# Outward shift of the neighbours, defect formation energy and maximum shift of a host atom of point defects in crystals that contain tantalum

For 8 point defects in crystals that contain tantalum I have computed the outward shift of the neighbours, defect formation energy and maximum shift of a host atom with MACE-MPA-0, using MACE. The results are collected in the table below.

```
crystal     crystal structure                                                defect  mean outward shift of neighbours (Å)  defect formation energy (eV)  max. shift of a host atom (Å)
TaP2                   I4/mmm                           P vacancy, cell of 26 atoms                                 -0.01                         -0.33                           0.37
TaAlO4                   P2/c                          Ta vacancy, cell of 23 atoms                                  0.13                         16.35                           0.35
TaAl7CuMo2                 Cm  Mo vacancy (next to 9 Al and 3 Cu), cell of 32 atoms                                 -0.05                          0.78                           0.25
Ta3Si4Ge2                  C2    Ge-on-Ta antisite (10-fold site), cell of 27 atoms                                  0.06                          3.68                           0.13
TaSi4C5                   R3m             C vacancy (site 2 of 5), cell of 39 atoms                                 -0.10                          1.20                           0.12
TaRu3              Cu3Au type                          Ru vacancy, cell of 31 atoms                                 -0.04                          2.15                           0.11
Ta3Sn                   Pm-3n                          Ta vacancy, cell of 31 atoms                                  0.00                          1.83                           0.11
TaV2              cubic Laves                          Ta vacancy, cell of 23 atoms                                  0.03                          4.48                           0.07
```

No crystal in the table exceeds the Ta vacancy in TaAlO4 in defect formation energy (16.35 eV), and none falls below the P vacancy in TaP2 (-0.33 eV). On the whole, crystals with a higher defect formation energy also have a larger outward shift of the neighbours, although the rule is not without exceptions. Consider the C vacancy in TaSi4C5 and the P vacancy in TaP2. The defect formation energy is 1.20 eV for the C vacancy in TaSi4C5 and -0.33 eV for the P vacancy in TaP2, so the C vacancy in TaSi4C5 has the higher defect formation energy. Its outward shift of the neighbours, however, is smaller: -0.10 Å, as against -0.01 Å.

The defect energies here assume that any atom added or removed is exchanged with its pure element. The defects themselves are neutral.